**Calculated band gaps of crystals of three elements**

This table gives calculated values, not measured ones: the band gaps of 12 crystals of three elements, obtained with PW91 in PySCF. The crystal structures come from a prior relaxation with PBE. The mean atomic mass in the table follows from the formula and is not a calculated result.

| crystal | band gap (eV) | mean atomic mass (u) |
|---|---|---|
| La3YO6 (R-3) | 4.0 | 60.16 |
| SnSiO4 (I4_1/amd) | 1.8 | 35.13 |
| K2AgP (Cmcm) | 1.3 | 54.26 |
| CaPbTe2 (P4/mmm) | 1.1 | 125.62 |
| CaPbSe2 (P4/mmm) | 0.8 | 101.31 |
| CaPbS2 (P4/mmm) | 0.8 | 77.85 |
| Si4Ge5Sn (I-4m2) | 0.3 | 59.42 |
| SnPbTe2 (P4/mmm) | 0.1 | 145.28 |
| MnFe2Si (Heusler) | 0.0 | 48.68 |
| Ga2TeS (P4/mmm) | 0.0 | 74.78 |
| MnCo2Si (Heusler) | 0.0 | 50.22 |
| InCuSe2 (I-42d) | 0.0 | 84.08 |

Sorting by band gap leaves the mean atomic mass without a recognizable pattern.